## Table of electronic permittivity, longitudinal speed of sound and shear modulus for crystals of space group C2/m that contain sulfur

The following table gives electronic permittivity, longitudinal speed of sound and shear modulus for 7 crystals of space group C2/m that contain sulfur. Each value is a calculated one. The method is PBEsol, and the program is the unnamed code.

| crystal | electronic relative permittivity | longitudinal speed of sound (km/s) | shear modulus (GPa) |
|---|---|---|---|
| Ba5SeS4 | 5.1 | 4.1 | 25.25 |
| Ca5SeS4 | 5.3 | 6.2 | 40.36 |
| Mg5SeS4 | 5.8 | 6.9 | 52.20 |
| Ca2Mg4TeS5 | 6.0 | 6.2 | 41.74 |
| Y2Si2S7 | 6.4 | 5.2 | 21.81 |
| Ca2Mg4Te3S3 | 6.7 | 4.5 | 26.94 |
| Al2GaCu3S6 | 7.7 | 5.4 | 23.41 |

Crystals with a higher longitudinal speed of sound mostly have a higher shear modulus as well. Y2Si2S7 and Ba5SeS4 break the pattern. The longitudinal speed of sound is 5.2 km/s for Y2Si2S7 and 4.1 km/s for Ba5SeS4. The shear modulus is 21.81 GPa for Y2Si2S7 and 25.25 GPa for Ba5SeS4, so that of Y2Si2S7 is lower. The lowest longitudinal speed of sound belongs to Ba5SeS4 (4.1 km/s). The highest belongs to Mg5SeS4 (6.9 km/s).